This table holds calculated values of the density and mean nearest-neighbour distance for 8 crystals of space group I4mm. The calculations were done in VASP at the PBE level.

| crystal | density (g/cm³) | mean nearest-neighbour distance (Å) |
|---|---|---|
| Au6Pt6W3Mo | 18.8 | 2.7883 |
| AlAgPtRu2 | 11.9 | 2.6420 |
| Ta3Nb4N7 | 11.1 | 2.1904 |
| NiCu3Ru | 9.6 | 2.5322 |
| Co3NiRu | 9.5 | 2.4544 |
| KLaIrO4 | 7.3 | 2.1314 |
| CaYAlO4 | 4.6 | 2.0011 |
| TaVS5 | 2.9 | 2.2360 |

Among these crystals, Au6Pt6W3Mo has the largest mean nearest-neighbour distance, at 2.7883 Å, and CaYAlO4 the smallest mean nearest-neighbour distance, at 2.0011 Å. There is a general tendency for the mean nearest-neighbour distance to be larger in crystals whose density is higher. An exception appears with Ta3Nb4N7 and Co3NiRu. The mean nearest-neighbour distance of Ta3Nb4N7 is smaller (2.1904 Å, against 2.4544 Å for Co3NiRu), even though Ta3Nb4N7 has the higher density (11.1 g/cm³, against 9.5 g/cm³).